Table of maximum atomic spin moment and maximum gap near the Fermi level for oxygen vacancies

This table contains calculated values of the maximum atomic spin moment and maximum gap near the Fermi level for 7 oxygen vacancies. The calculations were made with r2SCAN in VASP.

| crystal | crystal structure | defect | max. spin moment of an atom (μB) | max. gap near the Fermi level (eV) |
|---|---|---|---|---|
| HfTi2VO8 | Pm | O vacancy (site 8 of 8), cell of 23 atoms | 0.97 | 2.36 |
| TiO2 | I4_1/amd | O vacancy, cell of 29 atoms | 0.01 | 2.61 |
| LiCr3O8 | Pnnm | O vacancy (site 1 of 3), cell of 47 atoms | 2.73 | 0.74 |
| Ta2O5 | C2/c | O vacancy (site 2 of 3), cell of 27 atoms | 0.00 | 2.87 |
| MnHO2 | P2_1/c | O vacancy (3-fold site), cell of 31 atoms | 4.29 | 0.83 |
| MnSnO3 | R-3 | O vacancy, cell of 39 atoms | 4.53 | 1.47 |
| MgV2O6 | C2/m | O vacancy (3-fold site), cell of 26 atoms | 1.53 | 2.39 |

A maximum gap near the Fermi level of 2.87 eV is calculated for the O vacancy in Ta2O5, the largest value in the table. The smallest, 0.74 eV, belongs to the O vacancy in LiCr3O8. Crystals with a larger maximum atomic spin moment tend to have a smaller maximum gap near the Fermi level. This does not hold for the O vacancy in MnSnO3 and the O vacancy in LiCr3O8. The maximum atomic spin moment of the O vacancy in MnSnO3 is larger, 4.53 μB against 2.73 μB, while its maximum gap near the Fermi level is larger, 1.47 eV against 0.74 eV.